### Calculated surface energy, mean nearest-neighbour distance and work function of films with (100) faces

We calculated the surface energy, mean nearest-neighbour distance and work function of 6 films with (100) faces with PBE in VASP. The results are collected in the table below.

| crystal | crystal structure | film | surface energy (J/m²) | mean nearest-neighbour distance (Å) | work function (eV) |
|---|---|---|---|---|---|
| NiPdSiGe(100) | Pmn2_1 | 6.7 Å | 1.26 | 2.338 | 4.506 |
| GaNi2As(100) | Pmn2_1 | 3.5 Å | 1.00 | 2.354 | 4.524 |
| Fe2As(100) | P4/nmm | 7.3 Å | 1.34 | 2.408 | 4.544 |
| CoNi3Pt2(100) | C2/m | 12.8 Å | 1.34 | 2.538 | 5.162 |
| Cu2Pt(100) | C2/m | 15.8 Å | 1.75 | 2.581 | 4.903 |
| CuAu3Sn4(100) | C2/m | 16.5 Å | 0.77 | 2.719 | 4.515 |

The surface energy and the work function tend to rise together: a higher surface energy usually goes with a larger work function. The tendency does not hold for NiPdSiGe(100) and GaNi2As(100). For NiPdSiGe(100), the surface energy is 1.26 J/m² and the work function is 4.506 eV. For GaNi2As(100), they are 1.00 J/m² and 4.524 eV. So NiPdSiGe(100) has the higher surface energy but the smaller work function. The highest surface energy in the table belongs to Cu2Pt(100) (1.75 J/m²), and the lowest to CuAu3Sn4(100) (0.77 J/m²).